We calculated density of states near the Fermi level, net spin moment per atom and work function for 10 films that contain nickel. The method was PBEsol, and the program was VASP.

| crystal | crystal structure | film | DOS within 0.2 eV of the Fermi level (states/eV per atom) | net moment per atom (μB) | work function (eV) |
|---|---|---|---|---|---|
| FeNiB2(110) | Amm2 | 5.2 Å | 0.606 | 0.157 | 5.40 |
| Fe2Co3NiPt(100) | – | 10 Å, Pt at the surface | 1.020 | 1.617 | 5.22 |
| Fe3Ni2(010) | Fmmm | 7.5 Å | 1.026 | 1.824 | 4.82 |
| FeNi2(110) | I4/mmm | 7.0 Å | 1.079 | 1.337 | 4.77 |
| Fe3CoNiPd(010) | Amm2 | 5.5 Å | 1.116 | 1.918 | 4.79 |
| NiCu(100) | C2/m | 8.1 Å | 1.160 | 0.129 | 5.17 |
| Fe3Ni(010) | Cmmm | 3.9 Å | 1.217 | 2.226 | 4.92 |
| Fe6NiPt(111) | – | 8 Å, Ni at the surface | 1.259 | 2.142 | 4.80 |
| Co2Ni2Pt(11-20) | R3m | 7.7 Å | 1.350 | 1.055 | 4.78 |
| Ni3Pd2(001) | Immm | 13.3 Å | 1.699 | 0.555 | 4.76 |

Where the density of states near the Fermi level is higher, the work function is usually smaller. One exception involves Fe3Ni(010) and FeNi2(110). Of the two, Fe3Ni(010) has the higher density of states near the Fermi level, 1.217 states/eV per atom to 1.079 states/eV per atom. Its work function, at 4.92 eV, is larger than the 4.77 eV of FeNi2(110). Of all entries, FeNiB2(110) has the largest work function (5.40 eV). Ni3Pd2(001) has the smallest (4.76 eV).